Calculated band gap, lattice parameter a and Young's modulus for crystals of space group P312

The band gap, lattice parameter a and Young's modulus in this table come from r2SCAN calculations in the unnamed code and cover 11 crystals of space group P312. These calculations say nothing about whether every crystal listed here can actually be made, and some are known only on paper.

```
crystal   band gap (eV)  a (Å)  Young's modulus (GPa)
BaNbSbO6           3.06  5.369                    100
SrBiSbO6           2.28  5.434                    112
SrMnWO6            2.48  5.075                    130
SrMnTeO6           2.30  5.078                    138
SrMnSeO6           1.73  4.904                    152
SrMnSO6            1.93  4.761                    169
TiAl10W            0.00  4.895                    191
NbAl10W            0.00  4.911                    231
TaAl10W            0.00  4.908                    239
Al10WMo            0.00  4.870                    257
Ta6CN2             0.00  5.324                    411
```

Down the group there is no simple trend in band gap: SrMnSO6 1.93 eV, SrMnSeO6 1.73 eV, SrMnTeO6 2.30 eV. On the whole, band gap falls as Young's modulus rises in this table, with some exceptions.

One case against the trend: for SrMnWO6 the Young's modulus is 130 GPa and the band gap is 2.48 eV, for SrBiSbO6 the Young's modulus is 112 GPa and the band gap is 2.28 eV. The higher Young's modulus here comes with the larger band gap. For the crystals that contain oxygen, 6 in all, the band gap averages 2.30 eV. For the remaining ones it averages 0.00 eV.